### Films with (100) faces: minimum direct gap, ionisation energy and electron affinity

Here are 9 films with (100) faces. For each I give the minimum direct gap, ionisation energy and electron affinity as I calculated them at the HSE06 level with VASP 6.6.1. Before these calculations I had relaxed the crystal structures with LDA.

```
crystal,crystal structure,film,minimum direct gap (eV),ionisation energy (eV),electron affinity (eV)
BaBiClO2(100),Cmcm,8.7 Å,2.5,5.280,2.79
SiSn(100),Pmma,"4.1 Å, H-capped",2.6,5.335,2.79
Ga2S3(100),Imm2,12.6 Å,3.1,6.645,3.56
Hf3Ti2O10(100),–,"9 Å, Ti at the surface",3.1,6.710,3.59
Sc2GeTe2Se2(100),Imm2,8.3 Å,1.0,4.614,3.68
GaInSb2(100),Pmn2_1,6.6 Å,1.5,5.271,4.20
Bi2Se3(100),Pnma,5.8 Å,1.8,5.764,4.23
IrSbS(100),Pmn2_1,3.8 Å,1.0,5.100,4.45
ScIn3Te4(100),I-42m,12.4 Å,0.8,5.189,4.46
```

There is a loose tendency for crystals with a larger minimum direct gap to have a higher ionisation energy too. One case that goes against this is Sc2GeTe2Se2(100) and ScIn3Te4(100): Sc2GeTe2Se2(100) has the larger minimum direct gap of the two (1.0 eV against 0.8 eV), yet its ionisation energy of 4.614 eV is lower than the 5.189 eV of ScIn3Te4(100).